## Exercise: Grüneisen parameter and transverse speed of sound for a set of crystals that contain aluminium

We begin with a table of 11 crystals that contain aluminium, giving the Grüneisen parameter and transverse speed of sound of each as calculated with PET-OMAD-S in the program UPET 0.3.1.

\begin{tabular}{lrrr}
\hline
crystal & structure & Grüneisen parameter at 300 K & transverse speed of sound (km/s) \\
\hline
TiAl2B6 & R-3m & 1.8 & 6.6 \\
ZrAl & P4/mmm & 1.4 & 3.2 \\
ScAlIn2 & P4/mmm & 1.8 & 2.4 \\
Al2BP3 & Imm2 & 0.5 & 4.7 \\
AlCu & Pmmn & 2.0 & 3.0 \\
Al2Ru & I4/mmm & 1.7 & 4.2 \\
Al2CoOs & P4/mmm & 1.7 & 3.4 \\
AlGa3Sb4 & P-43m & 0.7 & 2.3 \\
YAl2 & cubic Laves & 1.4 & 3.7 \\
AlAg & Pmmn & 1.9 & 2.6 \\
GaAl3As4 & Pm & 0.5 & 2.9 \\
\hline
\end{tabular}

In this table there is no clear relation between the transverse speed of sound and the Grüneisen parameter.